With WC in SIESTA, the minimum direct gap, volume per atom and formation energy were calculated for 9 crystals that contain phosphorus. The results are listed in the table.

| crystal | minimum direct gap (eV) | volume per atom (Å³) | formation energy (eV/atom) |
|---|---|---|---|
| Al2SbP (P3m1) | 0.3 | 24.90 | −0.28 |
| Ga2InAs2P (P3m1) | 0.3 | 24.11 | −0.29 |
| Al2Ga3InP6 (P3m1) | 0.9 | 21.48 | −0.40 |
| Ga4AsP3 (Pm) | 1.1 | 21.10 | −0.37 |
| AlIn3P4 (P-43m) | 1.2 | 24.45 | −0.29 |
| LiBeP (P4/nmm) | 1.6 | 12.93 | −0.59 |
| LiZnP (half-Heusler) | 1.7 | 15.50 | −0.50 |
| LiGePO4 (I-4) | 3.1 | 13.53 | −1.95 |
| BP (zinc blende) | 3.4 | 11.73 | −0.46 |

At the top of the range in volume per atom stands Al2SbP, with 24.90 Å³. At the bottom stands BP, with 11.73 Å³. The formation energy and the volume per atom tend to rise together. A higher formation energy is mostly found with a larger volume per atom. One exception is BP compared with LiGePO4: BP has the higher formation energy of the two (−0.46 eV/atom against −1.95 eV/atom), yet its volume per atom is smaller (11.73 Å³ against 13.53 Å³). The crystals that contain lithium number 3. A mean volume per atom of 13.99 Å³ is found for them, against 21.30 Å³ for the rest. Calculations of this kind do not show whether all of these crystals can be made. Some of them exist only on paper.